## Point defects in crystals that contain gallium: outward shift of the neighbours and maximum shift of a host atom

This brief covers 7 point defects in crystals that contain gallium. For each, it gives outward shift of the neighbours and maximum shift of a host atom. The values come from PBEsol calculations run in VASP.

\begin{tabular}{lrrrr}
\hline
crystal & crystal structure & defect & mean outward shift of neighbours (Å) & max. shift of a host atom (Å) \\
\hline
MgZnGa4O8 & F-43m & Ga vacancy, cell of 27 atoms & 0.192 & 0.224 \\
GaAlP2 & Pm & Al-on-P antisite (site 4 of 6), cell of 24 atoms & 0.144 & 0.169 \\
Al2GaInO6 & R3 & In-on-Ga antisite, cell of 40 atoms & 0.105 & 0.149 \\
Ga3AsP2 & Cm & Ga-on-As antisite (site 2 of 2), cell of 36 atoms & 0.001 & 0.102 \\
GaIn3N4 & P3m1 & N vacancy (site 1 of 4), cell of 31 atoms & -0.070 & 0.082 \\
Zn2Al3GaO8 & Cm & Ga-on-Al antisite (site 1 of 3), cell of 28 atoms & 0.051 & 0.056 \\
Ga2RhRu & Heusler & Rh vacancy, cell of 31 atoms & -0.053 & 0.053 \\
\hline
\end{tabular}

The trend is positive. A larger maximum shift of a host atom usually comes with a larger outward shift of the neighbours. Not every pair fits. For the Ga-on-As antisite in Ga3AsP2, the maximum shift of a host atom is 0.102 Å, larger than the 0.056 Å of the Ga-on-Al antisite in Zn2Al3GaO8. Its outward shift of the neighbours of 0.001 Å is smaller than the 0.051 Å of the Ga-on-Al antisite in Zn2Al3GaO8.

Mean outward shift of the neighbours: 0.116 Å for the 3 crystals that contain oxygen, 0.005 Å for all others. At the top of the outward shift of the neighbours range is the Ga vacancy in MgZnGa4O8, with 0.192 Å. At the bottom is the N vacancy in GaIn3N4, with -0.070 Å.